### Maximum shift of a host atom and outward shift of the neighbours across scandium vacancies

We run PBE calculations in Quantum ESPRESSO on 10 scandium vacancies and collect their maximum shift of a host atom and outward shift of the neighbours in the table below.

| crystal | crystal structure | defect | max. shift of a host atom (Å) | mean outward shift of neighbours (Å) |
|---|---|---|---|---|
| ScHO2 | Pnma | Sc vacancy, cell of 31 atoms | 0.75 | 0.32 |
| ScInN2 | C2/m | Sc vacancy (site 1 of 2), cell of 23 atoms | 0.19 | 0.16 |
| CsScCl3 | P6_3/mmc | Sc vacancy, cell of 29 atoms | 0.24 | 0.16 |
| YSc2N3 | C2/m | Sc vacancy (site 1 of 3), cell of 23 atoms | 0.13 | 0.13 |
| ScCuS2 | P3m1 | Sc vacancy, cell of 35 atoms | 0.09 | 0.04 |
| ScNi2Si2 | I4/mmm | Sc vacancy, cell of 24 atoms | 0.05 | 0.00 |
| ScZr | P3m1 | Sc vacancy (site 2 of 5), cell of 39 atoms | 0.12 | -0.02 |
| ScCo2 | cubic Laves | Sc vacancy, cell of 23 atoms | 0.36 | -0.05 |
| Sc4GeTe7 | P-3m1 | Sc vacancy (site 1 of 2), cell of 35 atoms | 0.15 | -0.06 |
| LiScSn | half-Heusler | Sc vacancy, cell of 23 atoms | 0.86 | -0.86 |

Of all these crystals, the Sc vacancy in LiScSn shows the smallest outward shift of the neighbours at -0.86 Å, while the Sc vacancy in ScHO2 reaches 0.32 Å, the largest outward shift of the neighbours here. We find no clear link between maximum shift of a host atom and outward shift of the neighbours across this table.